Table of band gaps for crystals of space group C2

This table holds the band gaps that I calculated for 12 crystals of space group C2. The calculations were done with PW91 in VASP 6.6.1. For the structures, I used those obtained earlier by relaxation with PBE. Unlike the other values, the mean atomic mass follows from the formula alone.

```
crystal     mean atomic mass (u)  band gap (eV)
TiSi2CO8                      20            3.8
TiSi2O6                       22            4.1
Si2GeCO8                      22            4.5
Si2SnCO8                      26            3.0
Si3GeC2                       30            0.0
Cu4SiCO6                      33            1.5
Si9Ge5                        44            0.6
ZrTiSi3Ge                     49            0.0
Ti2SiGe3                      57            0.0
Ge6Te3Se2S                    84            0.3
Ta3Si4Ge2                     89            0.0
CdHg5Te6                     157            0.5
```

- In most cases a larger band gap goes along with a lower mean atomic mass.
- CdHg5Te6 and Si3GeC2 are an exception. CdHg5Te6 has the larger band gap (0.5 eV against 0.0 eV). Yet its mean atomic mass is higher, at 157 u against 30 u.
- Another exception concerns Ge6Te3Se2S and ZrTiSi3Ge: Ge6Te3Se2S has the larger band gap (0.3 eV against 0.0 eV), yet its mean atomic mass is higher than that of ZrTiSi3Ge (84 u against 49 u).
- The mean band gap is 3.4 eV for the 5 crystals that contain oxygen and 0.2 eV for those that do not.

Measured band gaps are usually larger than those calculated with PW91.